**Results table: volume per atom and density of crystals with the rock-salt structure**

Below are 8 crystals with the rock-salt structure with their volume per atom and density, as calculated using the chgnet package with CHGNet 0.3.0. Mean atomic mass in the table comes from the chemical formula, not from the calculations.

<table>
<tr><th>crystal</th><th>mean atomic mass (u)</th><th>volume per atom (Å³)</th><th>density (g/cm³)</th></tr>
<tr><td>GdP</td><td>94.1</td><td>23.3</td><td>6.702</td></tr>
<tr><td>YAs</td><td>81.9</td><td>24.8</td><td>5.495</td></tr>
<tr><td>AgBr</td><td>93.9</td><td>25.3</td><td>6.154</td></tr>
<tr><td>YP</td><td>59.9</td><td>22.9</td><td>4.352</td></tr>
<tr><td>YBi</td><td>148.9</td><td>32.0</td><td>7.733</td></tr>
<tr><td>PdC</td><td>59.2</td><td>10.9</td><td>8.991</td></tr>
<tr><td>PbS</td><td>119.6</td><td>27.2</td><td>7.315</td></tr>
<tr><td>YSb</td><td>105.3</td><td>30.0</td><td>5.827</td></tr>
</table>

As a general tendency, a larger volume per atom goes with a higher mean atomic mass in this table. Compare YAs with GdP. The volume per atom of YAs is larger (24.8 Å³ against 23.3 Å³), yet its mean atomic mass (81.9 u) is lower than that of GdP (94.1 u). For the 4 entries that contain yttrium, the mean volume per atom comes to 27.4 Å³. For the rest it is 21.7 Å³.